# Calculated band gap and net spin moment per atom of crystals that contain nickel

Using VASP 6.6.1 at the HSEsol level, we obtained the band gap and net spin moment per atom of 10 crystals that contain nickel, as listed below. For the geometries, we relied on an earlier relaxation with PBEsol. From the formula alone, the mean atomic mass is fixed, so it is not a computed result.

```
crystal	structure	band gap (eV)	mean atomic mass (u)	net moment per atom (μB)
CsNiCl3	P6_3/mmc	3.880	59.6	0.400
Ni3TeO6	R3	2.265	40.0	0.600
NiO	zinc blende	0.000	37.3	0.999
Ni3SeO6	R3	1.657	35.1	0.600
NiF2	rutile	5.727	32.2	0.000
KNiF3	cubic perovskite	6.036	31.0	0.000
Ni3SO6	R3	3.377	30.4	0.600
Ni2P2O7	P2_1/c	4.877	26.5	0.364
NiCN2	Cmcm	2.992	24.7	0.000
LiNiPO4	Pnma	4.957	22.9	0.286
```

Of the crystals in the table, 6 contain oxygen. Their mean net spin moment per atom is 0.575 μB, whereas that of the others is 0.100 μB. There is a clear tendency for the net spin moment per atom to be smaller in crystals whose band gap is larger. One departure from this trend involves Ni2P2O7 and NiCN2: although the band gap of Ni2P2O7 is larger (4.877 eV versus 2.992 eV), its net spin moment per atom, 0.364 μB, is larger than that of NiCN2, 0.000 μB.